Crystals of the Cu3Au type and their density of states near the Fermi level and Fermi velocity

This table presents the density of states near the Fermi level and Fermi velocity of 11 crystals of the Cu3Au type. The values were computed with r2SCAN using VASP. The underlying structures are those obtained from an earlier relaxation with PBEsol. The mean atomic mass given in the table is derived from the composition rather than from the calculations.

```json
[
  {"crystal": "CuSn3", "DOS within 0.2 eV of the Fermi level (states/eV per atom)": 0.42, "mean atomic mass (u)": 104.92, "mean Fermi velocity (×10⁵ m/s)": 8.956},
  {"crystal": "CoCu3", "DOS within 0.2 eV of the Fermi level (states/eV per atom)": 0.43, "mean atomic mass (u)": 62.39, "mean Fermi velocity (×10⁵ m/s)": 5.031},
  {"crystal": "MnZn3", "DOS within 0.2 eV of the Fermi level (states/eV per atom)": 0.46, "mean atomic mass (u)": 62.77, "mean Fermi velocity (×10⁵ m/s)": 6.673},
  {"crystal": "LuPd3", "DOS within 0.2 eV of the Fermi level (states/eV per atom)": 0.54, "mean atomic mass (u)": 123.56, "mean Fermi velocity (×10⁵ m/s)": 4.432},
  {"crystal": "ScPd3", "DOS within 0.2 eV of the Fermi level (states/eV per atom)": 0.64, "mean atomic mass (u)": 91.05, "mean Fermi velocity (×10⁵ m/s)": 3.879},
  {"crystal": "Co3Au", "DOS within 0.2 eV of the Fermi level (states/eV per atom)": 0.71, "mean atomic mass (u)": 93.44, "mean Fermi velocity (×10⁵ m/s)": 3.819},
  {"crystal": "AlPd3", "DOS within 0.2 eV of the Fermi level (states/eV per atom)": 0.74, "mean atomic mass (u)": 86.56, "mean Fermi velocity (×10⁵ m/s)": 3.719},
  {"crystal": "Mn3Ge", "DOS within 0.2 eV of the Fermi level (states/eV per atom)": 0.83, "mean atomic mass (u)": 59.36, "mean Fermi velocity (×10⁵ m/s)": 1.791},
  {"crystal": "TaRu3", "DOS within 0.2 eV of the Fermi level (states/eV per atom)": 1.03, "mean atomic mass (u)": 121.04, "mean Fermi velocity (×10⁵ m/s)": 5.195},
  {"crystal": "Ta3Cu", "DOS within 0.2 eV of the Fermi level (states/eV per atom)": 1.09, "mean atomic mass (u)": 151.60, "mean Fermi velocity (×10⁵ m/s)": 3.856},
  {"crystal": "Ce3Sn", "DOS within 0.2 eV of the Fermi level (states/eV per atom)": 1.88, "mean atomic mass (u)": 134.77, "mean Fermi velocity (×10⁵ m/s)": 2.013}
]
```

A higher Fermi velocity is usually accompanied by a lower density of states near the Fermi level in this table. An exception is TaRu3 compared with ScPd3. Its Fermi velocity is higher: 5.195 ×10⁵ m/s versus 3.879 ×10⁵ m/s. Its density of states near the Fermi level is higher: 1.03 states/eV per atom versus 0.64 states/eV per atom. Splitting the table into the 3 crystals that contain copper and the remainder gives mean Fermi velocities of 5.948 ×10⁵ m/s and 3.940 ×10⁵ m/s, respectively.